### Change in volume per atom and distance to the site's neighbours of point defects in crystals that contain silicon

The table lists the change in volume per atom and distance to the site's neighbours of 19 point defects in crystals that contain silicon, all calculated with PBEsol in the unnamed plane-wave code.

```
crystal     crystal structure                                                              defect  change in volume (%)  mean distance to neighbours (Å)
Zr2Mo2SiC3             P6_3mc                                                            16.7% Al                   0.5                             2.80
CoSi                    P2_13                                                            12.5% Sb                  10.9                             2.67
Si5Ge6Sn                   C2                                          Sb-doped, cell of 48 atoms                   0.0                             2.65
W3MoSi8                  P2/m                                          Nb-doped, cell of 24 atoms                   0.9                             2.62
Si5Sn3                     P1                                          As-doped, cell of 32 atoms                   0.7                             2.62
SrSiO3       cubic perovskite                                          Ag-doped, cell of 40 atoms                  −0.5                             2.59
SiGe3                   P-4m2                                          As-doped, cell of 32 atoms                   1.3                             2.51
Si3Ge4                   Imm2                                                            8.33% As                   0.6                             2.49
SiSn                     Ama2                                          Ge-doped, cell of 32 atoms                   0.3                             2.49
BeAg2SiS4                 I-4                                          Sn-doped, cell of 40 atoms                   2.1                             2.41
Sr3Si2Sb4                C2/c                                          Se-doped, cell of 36 atoms                  −1.4                             2.41
Fe5SiB2                I4/mcm                                          Al-doped, cell of 32 atoms                   0.8                             2.41
CoNi2Si6                 Immm                                          Al-doped, cell of 36 atoms                   0.4                             2.38
Co3NiSi8                 C2/m                                          As-doped, cell of 36 atoms                   0.7                             2.32
SiC                    P6_3mc                                                             12.5% P                   6.9                             2.21
TiSiC2                    R3m  Sc-doped, −1% biaxial strain in the (0001) plane, cell of 64 atoms                   0.4                             2.14
In2Si2O7                 C2/m                                          Hf-doped, cell of 33 atoms                   1.3                             2.09
ZnSiO3                    R-3                                                              25% Sn                   6.8                             2.03
TaSi4C5                   R3m                                                                5% B                   1.0                             1.95
```

- The distance to the site's neighbours ranges from 1.95 Å for TaSi4C5 with 5% B up to 2.80 Å for Zr2Mo2SiC3 with 16.7% Al.
- For these crystals, there is no evident connection between the change in volume per atom and the distance to the site's neighbours.
- Among the crystals, 3 contain tin. Their distance to the site's neighbours averages 2.59 Å, while that of the others averages 2.38 Å.